Calculated minimum direct gaps of crystals that contain lanthanum

Calculated with r2SCAN in VASP, the minimum direct gaps of 18 crystals that contain lanthanum are set out below. The structures used had previously been relaxed with PBE. The column of mean atomic mass follows directly from each formula rather than from the calculations.

| crystal | mean atomic mass (u) | minimum direct gap (eV) |
|---|---|---|
| LaLuTa2O8 (C2) | 67 | 4.6 |
| LaBO3 (P2_1/m) | 40 | 4.9 |
| LaNbSi2O8 (I-4m2) | 35 | 2.7 |
| La2YAlO6 (Pm) | 49 | 3.8 |
| LaYAl2O6 (I-42m) | 38 | 4.2 |
| LaCl3 (P6_3/m) | 61 | 4.5 |
| LaTaO4 (P2/c) | 64 | 4.6 |
| La2Ti2O7 (Cmc2_1) | 44 | 3.5 |
| La2TaAlO7 (Cmmm) | 54 | 1.3 |
| LaNbO4 (P2/c) | 49 | 4.0 |
| NaLaZr2O6 (P4/mmm) | 44 | 3.9 |
| La4TeS3O4 (Cm) | 70 | 2.0 |
| NaLaZr2O6 (Fm-3m) | 44 | 3.1 |
| LaAsS3 (P2_1/m) | 62 | 1.7 |
| LaLuAl2O6 (Imm2) | 46 | 5.0 |
| La2YAl3O9 (Cmmm) | 39 | 4.0 |
| La2SO2 (P-3m1) | 68 | 3.6 |
| LaAl2BiO6 (I-42m) | 50 | 3.0 |

Of the crystals listed, LaLuAl2O6 has the largest minimum direct gap (5.0 eV) and La2TaAlO7 the smallest minimum direct gap (1.3 eV). No clear pattern links the minimum direct gap to the mean atomic mass in these data. For the 3 crystals that contain sulfur, the minimum direct gap averages 2.4 eV. The remaining entries average 3.8 eV.